This entry records density of states near the Fermi level and maximum atomic spin moment for 11 crystals that contain copper. None of the values are measured: each comes from a PBEsol calculation in SIESTA 5.4.2. The geometries used here come from an earlier relaxation with PBE.

| crystal | structure | DOS within 0.2 eV of the Fermi level (states/eV per atom) | max. spin moment of an atom (μB) |
|---|---|---|---|
| Ti3Al2Cu | P2/m | 1.060 | 0.001 |
| ZnCdCu2O4 | Cm | 0.773 | 0.240 |
| Mg2CuO3 | Immm | 0.546 | 0.402 |
| CsCuCl3 | P6_3/mmc | 0.875 | 0.478 |
| GaInCuO4 | R3m | 0.334 | 0.594 |
| CoCu | WC type | 1.052 | 1.598 |
| CoNiCu | Imm2 | 1.206 | 1.697 |
| FeCuAuPt | Pmm2 | 0.709 | 3.153 |
| FeCuSeO | P3m1 | 0.637 | 3.614 |
| MnCoCu3Pd3 | Pmm2 | 1.117 | 3.892 |
| MnGaCu2Se4 | I-4 | 0.342 | 4.051 |

Of the crystals listed, CoNiCu has the highest density of states near the Fermi level, at 1.206 states/eV per atom, whilst GaInCuO4 has the lowest, at 0.334 states/eV per atom. As far as this table goes, knowing the density of states near the Fermi level of a crystal tells one little about its maximum atomic spin moment. Mean density of states near the Fermi level: 1.125 states/eV per atom for the 3 crystals that contain cobalt, 0.659 states/eV per atom for all the others.